## Summary of calculated band gaps in crystals that contain arsenic

We calculated the band gaps of 11 crystals that contain arsenic with HSEsol, using VASP 6.6.1, and collect the results here. The structures used here come from an earlier relaxation with r2SCAN. The mean atomic mass is included for reference and follows from the formula, not from any calculation.

```
crystal     structure  band gap (eV)  mean atomic mass (u)
BiAs              R3m           0.00                141.95
Ta2Nb4AsP5         Cm           0.00                 80.28
In2AsP          P-4m2           0.75                 83.88
BaTaAsO2       P4/mmm           0.00                 85.04
Rb2KAsF6        Fm-3m           5.86                 39.89
Zn3As2       P4_2/nmc           0.54                 69.20
SiAs2O7        P6_3/m           5.29                 28.99
AlGa2As2P        P3m1           1.86                 57.87
AlCdAsSe          R3m           1.84                 73.32
InAs         wurtzite           0.34                 94.87
Al2InBiAs2       P3m1           0.00                 87.93
```

As a rule, the mean atomic mass is lower where the band gap is larger, with some exceptions. The trend does not hold for InAs and Ta2Nb4AsP5. With 0.34 eV against 0.00 eV, InAs has the larger band gap, and still its mean atomic mass, at 94.87 u, is higher than that of Ta2Nb4AsP5, at 80.28 u.